## A survey of mean nearest-neighbour distance and electron affinity in films that contain phosphorus

The table summarizes r2SCAN+D3(BJ) results from the unnamed code for the mean nearest-neighbour distance and electron affinity of 8 films that contain phosphorus.

```
crystal            crystal structure    film  mean nearest-neighbour distance (Å)  electron affinity (eV)
In6SbAs2P3(10-10)               P31m  19.5 Å                                2.575                   4.097
LiZnP(110)              half-Heusler  10.2 Å                                2.410                   2.807
GaInAsP(11-20)                   R3m   6.2 Å                                2.406                   4.614
GaInP2(11-20)                   P3m1   8.0 Å                                2.376                   3.680
Al2GaAsP2(010)                  Imm2   7.8 Å                                2.347                   4.183
AlGa2P3(010)                    Imm2  11.7 Å                                2.330                   4.337
GaAlP2(110)                    I-42d   5.8 Å                                2.329                   5.011
BeSnP2(110)                    I-42d   9.5 Å                                2.235                   4.717
```

The mean nearest-neighbour distance spans from 2.235 Å for BeSnP2(110) up to 2.575 Å for In6SbAs2P3(10-10). Broadly, crystals with a larger electron affinity tend to have a smaller mean nearest-neighbour distance. Not every crystal follows this pattern. Compare GaInAsP(11-20) and Al2GaAsP2(010), whose electron affinity values are 4.614 eV and 4.183 eV, respectively. Although the electron affinity of GaInAsP(11-20) is larger, its mean nearest-neighbour distance (2.406 Å) is larger than that of Al2GaAsP2(010) (2.347 Å).